## Crystals of space group F222: volume per atom and lattice parameter b

The table below lists the volume per atom and lattice parameter b of 9 crystals of space group F222, which we calculate with PET-MAD-S 1.6 in UPET.

```
crystal     volume per atom (Å³)   b (Å)
TiTaSi2Ge2                14.995  8.4239
TiMoSi4                   13.470  8.1178
ZrTiSi2Ge2                16.270  8.7010
HfWSi4                    14.500  8.2698
HfTiSi4                   15.061  8.4137
HfNbGe4                   16.775  8.7521
ZrWSi4                    14.720  8.3251
TiWSi2Ge2                 14.454  8.6649
TiWSi4                    13.497  8.1070
```

The table shows a general tendency for the lattice parameter b to increase along with the volume per atom, although not in every case. HfTiSi4 and TiWSi2Ge2 go against this tendency: HfTiSi4 has the larger volume per atom (15.061 Å³ against 14.454 Å³), yet its lattice parameter b is smaller (8.4137 Å against 8.6649 Å). Averaged over the 4 crystals that contain germanium, the volume per atom is 15.623 Å³, compared with 14.250 Å³ for the rest.